For 8 crystals of space group Pnma, the table gives the density and mean nearest-neighbour distance that UPET 0.3.1 yields at the PET-MAD-S 1.6+D3(BJ) level. The formula alone fixes the mean atomic mass, so the calculations do not affect it.

| crystal | mean atomic mass (u) | density (g/cm³) | mean nearest-neighbour distance (Å) |
|---|---|---|---|
| BiSI | 122.6 | 6.6 | 2.80 |
| Bi2S3 | 102.8 | 6.8 | 2.67 |
| LaYO3 | 55.2 | 6.1 | 2.27 |
| CaH2 | 14.0 | 2.0 | 2.27 |
| CaSeO3 | 33.4 | 3.9 | 1.84 |
| KClO4 | 23.1 | 2.7 | 1.67 |
| CS2 | 25.4 | 1.7 | 1.55 |
| H4CSN2 | 9.5 | 1.5 | 1.14 |

Bi2S3 shows the highest density in the table (6.8 g/cm³), while H4CSN2 shows the lowest (1.5 g/cm³). Where the density is higher, the mean atomic mass is usually higher too. One exception involves Bi2S3 and BiSI. The density of Bi2S3 is higher (6.8 g/cm³ against 6.6 g/cm³), but its mean atomic mass is lower (102.8 u against 122.6 u). BiSI is the less dense of the two although its atoms are heavier. The reason is that they take up more room, with a volume per atom of 31.0 Å³ against 25.0 Å³ for Bi2S3.